Calculated distance to the site's neighbours and change in volume per atom of point defects in crystals that contain germanium

Below are calculated values for 13 point defects in crystals that contain germanium. The table gives the distance to the site's neighbours and change in volume per atom, computed with LAK in VASP.

\begin{tabular}{lrrrr}
\hline
crystal & crystal structure & defect & mean distance to neighbours (Å) & change in volume (\%) \\
\hline
Si4GeC3 & Cm & 16.7\% As & 2.41 & 8.005 \\
Si2Ge3Sn & P3m1 & Bi-doped, cell of 24 atoms & 2.79 & 4.497 \\
GeSn & zinc blende & 25\% As & 2.77 & 3.533 \\
Ru2SiGe & P4/mmm & 25\% As & 2.60 & 1.961 \\
Ge7Sn & P3m1 & Bi-doped, cell of 32 atoms & 2.76 & 1.569 \\
Pt2SiGe & P2\_1/m & 25\% As & 2.77 & 1.558 \\
Pt3IrSi3Ge & Pm & 16.7\% Ga & 2.72 & 1.548 \\
Si5Ge3Sn3C5 & Pm & 20\% B & 1.92 & 1.359 \\
Si2GeC & P3m1 & 25\% B & 2.07 & 1.212 \\
W3Si5Ge & Fmm2 & As-doped, cell of 27 atoms & 2.67 & 0.934 \\
TaGe2 & P6\_222 & 16.7\% Zn & 2.81 & -0.142 \\
NbGe2 & P6\_222 & 16.7\% Ta & 2.83 & -0.320 \\
Si7Ge & P-43m & As-doped, cell of 32 atoms & 2.44 & -0.376 \\
\hline
\end{tabular}

No clear link between the change in volume per atom and the distance to the site's neighbours appears in these results. The change in volume per atom is largest for Si4GeC3 with 16.7% As (8.005 %) and smallest for As-doped Si7Ge (-0.376 %). The 3 crystals that contain carbon have a mean change in volume per atom of 3.525 %. The others have a mean of 1.476 %.